For 13 crystals of space group C2/m that contain nitrogen, the band gaps given here were calculated with LAK, using VASP 6.6.1. The structural parameters on which these values rest were obtained in an earlier relaxation with PBEsol. The mean atomic mass in the table is not a result of the calculations but follows directly from the chemical formula.

| crystal | mean atomic mass (u) | band gap (eV) |
|---|---|---|
| TaAlN2O | 50 | 1.91 |
| Sc3InN4 | 38 | 1.58 |
| Y2ScInN4 | 49 | 1.56 |
| YIn3N4 | 61 | 1.41 |
| Y2ScGaN4 | 44 | 1.22 |
| GaIn3N4 | 59 | 1.14 |
| Ga2InN3 | 49 | 1.10 |
| YSc3In2P3N3 | 49 | 0.69 |
| Ta2Nb2VN5 | 67 | 0.00 |
| Ti3Cr2N5 | 32 | 0.00 |
| Zr2Ti3N5 | 40 | 0.00 |
| WN | 99 | 0.00 |
| HfTi3N4 | 47 | 0.00 |

No consistent relation between the band gap and the mean atomic mass can be seen in these data. A mean band gap of 0.00 eV is found for the 3 entries that contain titanium, compared with 1.06 eV for the rest of the table.